The table below lists the product of resistivity and mean free path, mean nearest-neighbour distance, Fermi velocity and density of states near the Fermi level of 13 crystals of two elements, which I calculated with optB88-vdW in SIESTA.

| crystal | resistivity × mean free path (×10⁻¹⁶ Ω m²) | mean nearest-neighbour distance (Å) | mean Fermi velocity (×10⁵ m/s) | DOS within 0.2 eV of the Fermi level (states/eV per atom) |
|---|---|---|---|---|
| MgAg (CsCl type) | 9.1 | 2.88 | 13.1 | 0.3 |
| CuAg (WC type) | 7.9 | 2.75 | 11.7 | 0.3 |
| HfN (rock salt) | 6.6 | 2.27 | 10.8 | 0.3 |
| LiZn (Fd-3m) | 8.5 | 2.64 | 10.1 | 0.3 |
| Ag2Pt (CdI2 type) | 9.5 | 2.85 | 8.7 | 0.4 |
| Cu2Pt (CdI2 type) | 8.3 | 2.58 | 8.4 | 0.4 |
| AgPd (WC type) | 9.4 | 2.84 | 6.4 | 0.5 |
| TaAl (P4/mmm) | 13.0 | 2.83 | 6.0 | 0.4 |
| AlRh (CsCl type) | 17.0 | 2.61 | 5.4 | 0.3 |
| TaS2 (R-3m) | 14.0 | 2.48 | 4.9 | 0.5 |
| ZrH2 (I4/mmm) | 19.8 | 2.09 | 4.2 | 0.2 |
| CaSi2 (R-3m) | 51.7 | 2.66 | 4.1 | 0.2 |
| NbS2 (R-3m) | 13.3 | 2.49 | 4.1 | 0.6 |

Crystals with a larger product of resistivity and mean free path tend to have a lower Fermi velocity, though not in every case. An example against the trend: MgAg has a larger product of resistivity and mean free path than HfN, 9.1 ×10⁻¹⁶ Ω m² compared with 6.6 ×10⁻¹⁶ Ω m², and still a higher Fermi velocity, 13.1 ×10⁵ m/s compared with 10.8 ×10⁵ m/s. CaSi2 has the largest product of resistivity and mean free path in the table, at 51.7 ×10⁻¹⁶ Ω m², and HfN the smallest product of resistivity and mean free path, at 6.6 ×10⁻¹⁶ Ω m².